## Computed surface energy, density of states near the Fermi level and work function of films with (11-20) faces that contain nitrogen

The table below lists 9 films with (11-20) faces that contain nitrogen with their surface energy, density of states near the Fermi level and work function. All of these values come from PBEsol calculations run in Quantum ESPRESSO.

| crystal | crystal structure | film | surface energy (J/m²) | DOS within 0.2 eV of the Fermi level (states/eV per atom) | work function (eV) |
|---|---|---|---|---|---|
| ScCu2IN2(11-20) | P-6m2 | 4.8 Å | 0.717 | 0.759 | 4.64 |
| Nb2CN(11-20) | P-6m2 | 7.4 Å | 3.017 | 0.719 | 4.03 |
| CrMoCN(11-20) | P3m1 | 5.6 Å | 2.680 | 0.651 | 4.26 |
| ZrMoN2(11-20) | P-6m2 | 4.5 Å | 1.893 | 0.627 | 3.55 |
| TaNbCN(11-20) | R3m | 4.7 Å | 3.131 | 0.609 | 4.19 |
| WMo3N4(11-20) | P-6m2 | 5.7 Å | 2.675 | 0.568 | 4.35 |
| Ti2VCN2(11-20) | P3m1 | 5.9 Å | 3.071 | 0.547 | 3.77 |
| Zr2Hf2C3N(11-20) | R-3m | 4.9 Å | 3.678 | 0.470 | 3.50 |
| Hf2Ti2C3N(11-20) | R-3m | 6.3 Å | 3.414 | 0.397 | 3.43 |

Of all the crystals here, Zr2Hf2C3N(11-20) has the highest surface energy, at 3.678 J/m², and ScCu2IN2(11-20) has the lowest, at 0.717 J/m². In general, a higher surface energy comes with a lower density of states near the Fermi level in this table, with some exceptions. Nb2CN(11-20) and ZrMoN2(11-20) go against the trend. Nb2CN(11-20) has the higher surface energy of the two (3.017 J/m² versus 1.893 J/m²), but its density of states near the Fermi level of 0.719 states/eV per atom is higher than the 0.627 states/eV per atom we get for ZrMoN2(11-20).